We consider 7 crystals of space group P6_3/mmc. Their minimum direct gap and shear modulus were calculated with SIESTA 5.4.2 at the WC level and are listed below.

```
crystal  minimum direct gap (eV)  shear modulus (GPa)
CsBr                       4.649                 2.36
Li2S                       3.317                23.99
LaCuO2                     2.487                28.07
Li3P                       2.134                35.04
Li3Sb                      1.738                25.84
Li3As                      1.698                33.48
Si                         0.942                59.12
```

CsBr shows the largest minimum direct gap in the table (4.649 eV), while the smallest belongs to Si (0.942 eV). On the whole, the crystals with the larger minimum direct gap are those with the lower shear modulus. Compare LaCuO2 with Li3Sb. The minimum direct gap is larger for LaCuO2 (2.487 eV, against 1.738 eV), while the shear modulus of LaCuO2 is higher (28.07 GPa, against 25.84 GPa). The minimum direct gap does not change in one direction along the series Li3P 2.134 eV, Li3As 1.698 eV, Li3Sb 1.738 eV, although only one element is replaced by the next one down its group.